# Crystals of space group I4/mcm compared by formation energy, volume per atom and density

Listed below are 7 crystals of space group I4/mcm together with their formation energy, volume per atom and density, as calculated in SevenNet 0.13.0 at the SevenNet-l3i5 level.

```
crystal  formation energy (eV/atom)  volume per atom (Å³)  density (g/cm³)
FePb2                        0.3285                22.315            11.66
WSb2                         0.2635                21.368            11.07
WAs2                        -0.0086                16.960            10.89
Sc2Co                       -0.2886                18.688             4.41
WP2                         -0.2981                14.644             9.29
HfPbO3                      -2.5665                14.164            10.17
SrZrO3                      -3.2321                14.393             5.23
```

The density ranges from 4.41 g/cm³ for Sc2Co up to 11.66 g/cm³ for FePb2. The density and the formation energy tend to rise together: a higher density mostly goes with a higher formation energy. One case running against this is HfPbO3, whose density (10.17 g/cm³) exceeds that of Sc2Co (4.41 g/cm³) while its formation energy (-2.5665 eV/atom) is lower than that of Sc2Co (-0.2886 eV/atom). If we separate out the 3 crystals that contain tungsten, their mean density comes to 10.42 g/cm³, compared with 7.87 g/cm³ for the rest. Down the group, the density climbs steadily: WP2 9.29 g/cm³, WAs2 10.89 g/cm³, WSb2 11.07 g/cm³.